CP2K 2026.2 calculations with LDA provided the effective electron mass and density of the 9 crystals that contain calcium in the table.

```
crystal     structure  electron mass (mₑ)  density (g/cm³)
Ca6As3P          R-3m                 0.5            2.733
Na2CaSe2         Ibam                 0.3            2.843
CaMgSiCO6          R3                 0.8            2.989
Ca3MgOF6       Pmn2_1                 0.5            3.197
Rb2Ca2SbAs       P4mm                 0.2            3.505
CaO         rock salt                 0.5            3.515
CaMg2Sb2        P-3m1                 0.3            4.059
CaLa2TiO6      P2_1/c                 1.5            5.867
CaPbO3            R-3                 0.3            7.123
```

The density ranges from 2.733 g/cm³ for Ca6As3P to 7.123 g/cm³ for CaPbO3. For these crystals, the effective electron mass and the density appear unrelated.